# The outward shift of the neighbours and maximum gap near the Fermi level of point defects in crystals that contain boron

For 8 point defects in crystals that contain boron, the table gives the outward shift of the neighbours and maximum gap near the Fermi level. The values come from calculations with GFN1-xTB, carried out in tblite 0.8.0.

| crystal | crystal structure | defect | mean outward shift of neighbours (Å) | max. gap near the Fermi level (eV) |
|---|---|---|---|---|
| AlB5As6 | Pm | B vacancy (site 4 of 5), cell of 23 atoms | −0.14 | 0.25 |
| BAs | zinc blende | As-on-B antisite, cell of 54 atoms | 0.31 | 0.92 |
| AlB4P5 | Cm | B vacancy (site 3 of 4), cell of 29 atoms | −0.18 | 1.24 |
| B2AsN | P-4m2 | As-on-N antisite, cell of 32 atoms | 0.32 | 1.85 |
| B2PN | R3m | B-on-N antisite, cell of 28 atoms | 0.02 | 1.97 |
| BP | zinc blende | B-on-P antisite, cell of 54 atoms | −0.21 | 2.00 |
| B3PN2 | Cm | P-on-N antisite (site 4 of 4), cell of 36 atoms | 0.23 | 2.63 |
| B4PN3 | P-43m | P-on-N antisite, cell of 64 atoms | 0.24 | 4.14 |

Sorting the crystals by outward shift of the neighbours leaves their maximum gaps near the Fermi level without a recognizable pattern. The 4 crystals that contain nitrogen have a mean outward shift of the neighbours of 0.20 Å. The others average −0.06 Å.